**Product of resistivity and mean free path and electron mean free path at 300 K of crystals of space group P4/mmm**

I ran PBEsol calculations in the unnamed code for 10 crystals of space group P4/mmm. The table gives their product of resistivity and mean free path and electron mean free path at 300 K.

```
crystal	resistivity × mean free path (×10⁻¹⁶ Ω m²)	electron mean free path at 300 K (nm)
CuPt3	4.96	6
TiTaW2	4.71	4
SrCuO2	20.19	22
Lu2Y2O	13.05	3
LiMg	9.78	16
Al3PtRu2	11.12	16
NbMo3	7.49	18
CdPt	10.84	33
TiMoSi4	14.59	9
MgZr2Ti	13.43	4
```

SrCuO2 has the largest product of resistivity and mean free path in the table, at 20.19 ×10⁻¹⁶ Ω m². TiTaW2 has the smallest, at 4.71 ×10⁻¹⁶ Ω m². I see no clear relation between product of resistivity and mean free path and electron mean free path at 300 K in this table.